**Density of states near the Fermi level and distance to the site's neighbours of point defects in crystals that contain titanium**

The table below lists the density of states near the Fermi level and distance to the site's neighbours of 7 point defects in crystals that contain titanium, all calculated with GFN1-xTB in tblite.

| crystal | crystal structure | defect | DOS within 0.4 eV of the Fermi level (states/eV per atom) | mean distance to neighbours (Å) |
|---|---|---|---|---|
| TiMoS4 | P-6m2 | V-doped, cell of 24 atoms | 0.67 | 2.401 |
| Ti2CuS4 | spinel | Pt-doped, cell of 28 atoms | 0.93 | 2.519 |
| TiSe2 | – | 8.33% Sb, sheet | 0.96 | 2.657 |
| TiS2 | – | 25% Ta, sheet | 1.23 | 2.396 |
| TiO | Pm-3m | F-doped, cell of 24 atoms | 1.48 | 2.316 |
| Ti4O5 | I4/m | N-doped, cell of 36 atoms | 1.78 | 2.022 |
| Ti2O | CdI2 type | 11.1% N | 2.59 | 2.127 |

- Crystals with a larger distance to the site's neighbours tend to have a lower density of states near the Fermi level, although the trend is not without exceptions.
- TiSe2 with 8.33% Sb and V-doped TiMoS4 show that the rule can fail. The distance to the site's neighbours is larger for TiSe2 with 8.33% Sb (2.657 Å) than for V-doped TiMoS4 (2.401 Å), whereas the density of states near the Fermi level is higher for TiSe2 with 8.33% Sb (0.96 states/eV per atom) than for V-doped TiMoS4 (0.67 states/eV per atom).
- Of the crystals listed, TiSe2 with 8.33% Sb has the largest distance to the site's neighbours, 2.657 Å, and N-doped Ti4O5 the smallest, 2.022 Å.